**Table of work function and density of states near the Fermi level for films with (110) faces that contain palladium**

Below are the work function and density of states near the Fermi level of 10 films with (110) faces that contain palladium. Every value was computed with PBEsol using VASP.

| crystal | crystal structure | film | work function (eV) | DOS within 0.2 eV of the Fermi level (states/eV per atom) |
|---|---|---|---|---|
| La2Au3Pd(110) | – | 8 Å, Pd at the surface | 3.484 | 0.6 |
| Sc2GaPd2Sb(110) | – | 9 Å, Ga at the surface | 3.559 | 0.5 |
| Sc2TaPd2Sb(110) | – | 9 Å, Ta at the surface | 3.880 | 0.8 |
| Pd3Sn10Pb2(110) | – | 8 Å, Pb at the surface | 3.971 | 0.4 |
| FeCoPd(110) | I4mm | 3.9 Å | 4.825 | 1.2 |
| AlIn2Pd3(110) | – | 14 Å, Al at the surface | 4.834 | 0.4 |
| Fe2PdRu(110) | P4/mmm | 8.4 Å | 4.838 | 1.5 |
| Co3Pd2(110) | I4/mmm | 7.4 Å | 4.892 | 1.1 |
| AgPdRh2(110) | – | 8 Å, Ag at the surface | 5.045 | 1.7 |
| PdPt(110) | P4/mmm | 5.8 Å | 5.471 | 1.9 |

There is a general tendency here: where the work function is larger, the density of states near the Fermi level is usually higher as well. Comparing AlIn2Pd3(110) and Sc2TaPd2Sb(110) shows an exception. The work function is larger for AlIn2Pd3(110) (4.834 eV) than for Sc2TaPd2Sb(110) (3.880 eV). The density of states near the Fermi level, however, is lower for AlIn2Pd3(110) (0.4 states/eV per atom) than for Sc2TaPd2Sb(110) (0.8 states/eV per atom). AlIn2Pd3(110) and Fe2PdRu(110) have almost the same work function (4.834 eV and 4.838 eV), but their density of states near the Fermi level differs clearly: 0.4 states/eV per atom against 1.5 states/eV per atom.